Calculations with SevenNet-l3i5 in SevenNet 0.13.0 give the distance to the site's neighbours and change in volume per atom for each of the 14 zinc-doped crystals in the table.

```
crystal    crystal structure                      defect  mean distance to neighbours (Å)  change in volume (%)
NbAl6W                  Cmmm  Zn-doped, cell of 32 atoms                           2.7995                  -0.1
Al2Ga3Sb5                R3m  Zn-doped, cell of 30 atoms                           2.6670                  -0.4
Al8Cu3Ru                C222  Zn-doped, cell of 36 atoms                           2.6283                   1.0
Pd4Pt2Si3               Amm2  Zn-doped, cell of 36 atoms                           2.5771                   0.4
AlGaInP3                P3m1  Zn-doped, cell of 36 atoms                           2.4193                   0.0
Cr2AlB2                 Cmmm  Zn-doped, cell of 25 atoms                           2.2838                   0.4
Ba2LaSbO6                R-3  Zn-doped, cell of 40 atoms                           2.2457                  -2.9
In2O3                   R-3c  Zn-doped, cell of 30 atoms                           2.2044                  -0.7
Li3TaO4                I-43m  Zn-doped, cell of 32 atoms                           2.1853                   2.3
Y2GaInN4               P-42m  Zn-doped, cell of 32 atoms                           2.1659                  -1.3
Al3InO6                   R3  Zn-doped, cell of 40 atoms                           2.1381                   2.1
InN                 wurtzite  Zn-doped, cell of 36 atoms                           2.0928                  -1.4
GaAlN2                Pmn2_1  Zn-doped, cell of 32 atoms                           2.0438                   0.8
Ga2B3N5                   Cm  Zn-doped, cell of 30 atoms                           1.9674                  -0.2
```

No clear connection between the change in volume per atom and the distance to the site's neighbours can be read from this table.